**Calculated values of defect formation energy and maximum atomic spin moment for a set of point defects in crystals that contain zinc**

We ran PBE calculations in Quantum ESPRESSO 7.5 for 14 point defects in crystals that contain zinc, and the table shows the resulting defect formation energy and maximum atomic spin moment.

| crystal | crystal structure | defect | defect formation energy (eV) | max. spin moment of an atom (μB) |
|---|---|---|---|---|
| MnZn3 | P4/mmm | Mn vacancy, cell of 31 atoms | 0.461 | 3.155 |
| ZnCoO3 | R-3 | Co vacancy, cell of 39 atoms | 5.520 | 0.998 |
| MgZn2Cd3S6 | Cm | S-on-Cd antisite (site 3 of 3), cell of 24 atoms | 3.659 | 0.478 |
| Li6ZnCl8 | Fm-3m | F interstitial, cell of 31 atoms | -0.277 | 0.389 |
| Mg2ZnCdO4 | P3m1 | Zn vacancy, cell of 31 atoms | 5.475 | 0.388 |
| MgZn2O3 | Cm | Zn vacancy (site 1 of 4), cell of 23 atoms | 5.460 | 0.368 |
| ZnBeO2 | I-42d | Zn vacancy, cell of 31 atoms | 4.666 | 0.356 |
| MgZnO2 | P3m1 | Mg vacancy, −1% biaxial strain in the (0001) plane, cell of 35 atoms | 8.148 | 0.278 |
| ZnBe3O4 | Amm2 | Be vacancy (site 2 of 2), cell of 31 atoms | 7.650 | 0.263 |
| Zn2SeS | R3m | Zn-on-S antisite, cell of 28 atoms | 4.505 | 0.154 |
| ZnO | rock salt | Zn vacancy, cell of 31 atoms | 1.115 | 0.126 |
| CaZnF4 | I4_1/a | F vacancy, cell of 23 atoms | 5.457 | 0.105 |
| Li6ZnO4 | P4_2/nmc | Zn-on-Li antisite (site 2 of 2), cell of 44 atoms | 3.545 | 0.100 |
| ZnSiN2 | R3m | N vacancy (next to 3 Si and 1 Zn), cell of 27 atoms | 4.482 | 0.035 |

The largest maximum atomic spin moment in this set belongs to the Mn vacancy in MnZn3 (3.155 μB). The smallest belongs to the N vacancy in ZnSiN2 (0.035 μB). We see no clear connection between defect formation energy and maximum atomic spin moment across these crystals.

The defects are neutral, and their energies are for atoms exchanged with the pure elements.